# Crystals of three elements compared by density, density of states near the Fermi level and mean nearest-neighbour distance

For 9 crystals of three elements, the density, density of states near the Fermi level and mean nearest-neighbour distance were calculated with LDA in GPAW, and the results are collected below. Unlike the other columns, the mean atomic mass is not calculated but taken from the chemical formula.

| crystal | density (g/cm³) | DOS within 0.2 eV of the Fermi level (states/eV per atom) | mean nearest-neighbour distance (Å) | mean atomic mass (u) |
|---|---|---|---|---|
| Ta6Si2Ge (P-62m) | 14.1 | 0.8 | 2.60 | 134.94 |
| YGaPb (half-Heusler) | 8.0 | 0.7 | 2.92 | 121.94 |
| PtTeS (P6_3mc) | 9.8 | 0.5 | 2.54 | 118.25 |
| LuNi2Sn (Heusler) | 11.3 | 0.6 | 2.70 | 102.77 |
| HfNbN2 (P4/mmm) | 11.6 | 0.4 | 2.20 | 74.85 |
| NbPBr (P3m1) | 5.8 | 0.8 | 2.52 | 67.93 |
| TaPC2 (P6_3mc) | 8.6 | 0.7 | 1.85 | 58.99 |
| BaFe2S4 (I4/m) | 4.8 | 0.6 | 2.25 | 53.89 |
| Ti2FeS4 (C2/m) | 4.7 | 0.5 | 2.27 | 39.97 |

At 2.92 Å, the mean nearest-neighbour distance of YGaPb is the largest in the table. At the other end stands TaPC2, whose mean nearest-neighbour distance of 1.85 Å is the smallest. Crystals with a higher mean atomic mass tend to have a larger mean nearest-neighbour distance as well. Not every pair fits, however. Compared with Ti2FeS4, HfNbN2 has the higher mean atomic mass, 74.85 u against 39.97 u, and still its mean nearest-neighbour distance of 2.20 Å is smaller than the 2.27 Å of Ti2FeS4.